The table below lists the electronic permittivity, volume per atom and formation energy of 8 crystals that contain arsenic, calculated with PBE in VASP 6.6.1. Mean atomic masses are included for reference. They follow from the formula and are not outputs of the calculations.

| crystal | structure | electronic relative permittivity | volume per atom (Å³) | mean atomic mass (u) | formation energy (eV/atom) |
|---|---|---|---|---|---|
| LiAsO2 | R-3m | 6.479 | 10.862 | 28 | −1.2209 |
| Li2BiAsO6 | R3 | 4.536 | 11.534 | 39 | −1.3780 |
| TaAsO5 | P4/nmm | 4.388 | 13.246 | 48 | −2.0029 |
| NbAsO5 | P4/nmm | 4.259 | 13.571 | 35 | −1.9309 |
| Al5GaAs3P3 | Pmm2 | 9.298 | 22.170 | 44 | −0.5196 |
| Al3GaAs2P2 | Pmm2 | 9.538 | 22.184 | 45 | −0.5059 |
| Al3As2P | I-4m2 | 9.064 | 22.603 | 44 | −0.5279 |
| Al4As3P | Amm2 | 9.155 | 22.836 | 45 | −0.5173 |

Of the crystals in the table, Al3GaAs2P2 has the highest electronic permittivity at 9.538, and NbAsO5 the lowest at 4.259. In general, the formation energy is higher where the electronic permittivity is higher, with some exceptions. The tendency does not hold for TaAsO5 and NbAsO5: with 4.388 the electronic permittivity of TaAsO5 is higher than the 4.259 of NbAsO5, while the formation energy of TaAsO5, −2.0029 eV/atom, is lower than that of NbAsO5, −1.9309 eV/atom. Dividing the table into the 4 crystals that contain oxygen and the remainder gives mean electronic permittivities of 4.915 and 9.264, respectively. It is known that PBE generally overestimates volumes by a small amount, which leads to slightly underestimated densities.